Listed here are 16 crystals that contain hafnium with their formation energies, as calculated with PBEsol in SIESTA. Mean atomic masses are taken from the formula of each crystal. They are not calculated results.

```
crystal     structure  formation energy (eV/atom)  mean atomic mass (u)
HfSi5N8         F-43m                     -1.2944                 30.78
ZrHfGe2O8          P2                     -2.5261                 45.25
HfV3C4          Pm-3m                     -0.5417                 47.42
HfTi7N4          Imm2                     -1.5931                 47.47
ZrHfO4           R-3m                     -3.7276                 55.62
BaSrZrHfO6     P4/nmm                     -3.6131                 59.07
HfNb5CN5         P4mm                     -1.4178                 60.42
Zr3HfC3N          R3m                     -1.3189                 62.78
HfWO5            Amm2                     -2.7903                 63.19
Hf3Ti2NbN6       Amm2                     -2.0166                 67.35
HfNb2CN2         C2/c                     -1.4167                 67.39
SrHf3O6        P4/mmm                     -2.9415                 71.91
ZrHfN2       P6_3/mmc                     -2.2295                 74.43
LiZr2Hf          Pmm2                      0.2536                 91.97
Hf3CN2          P-3m1                     -1.8330                 95.92
ZrHfIn2        Pmc2_1                     -0.1282                124.84
```

The formation energy ranges from -3.7276 eV/atom for ZrHfO4 to 0.2536 eV/atom for LiZr2Hf. I find no clear connection between formation energy and mean atomic mass among these crystals. A mean formation energy of -3.1197 eV/atom for the 5 crystals that contain oxygen stands against a mean of -1.2306 eV/atom for all others.